Calculated band gaps of crystals of three elements

This table holds band gaps for 11 crystals of three elements. The calculations used mTASK as implemented in VASP 6.6.1. All crystal structures had been relaxed with r2SCAN before these calculations. Unlike the other columns, the mean atomic mass follows directly from the formula.

```
crystal,structure,band gap (eV),mean atomic mass (u)
ZnCd2Se3,P3m1,2.25,87.9
CaSO4,Cmcm,9.37,22.7
MgSO4,Cmcm,9.38,20.1
CdCN2,R-3m,3.61,38.1
NbVNi4,Pmmn,0.00,63.1
La3SnO,Pm-3m,0.00,110.3
ScInO3,R32,4.76,41.6
GaIn3P4,Pmm2,2.01,67.3
Al2CO,I-42d,2.92,20.5
Al2TeC,I-42d,1.61,48.4
CoPtBr6,R-3,1.29,91.7
```

With 20.1 u and 20.5 u, MgSO4 and Al2CO are nearly equal in mean atomic mass. Their band gap is not: 9.38 eV versus 2.92 eV. Crystals with a higher mean atomic mass mostly have a smaller band gap.

ZnCd2Se3 is an exception. Its mean atomic mass is higher than that of NbVNi4 (87.9 u against 63.1 u), but its band gap is larger (2.25 eV against 0.00 eV). ScInO3 and Al2CO are also an exception. ScInO3 has the higher mean atomic mass (41.6 u against 20.5 u), but its band gap is larger: 4.76 eV against 2.92 eV. Of the crystals, 5 contain oxygen. Their mean band gap is 5.29 eV, against 1.79 eV for the others.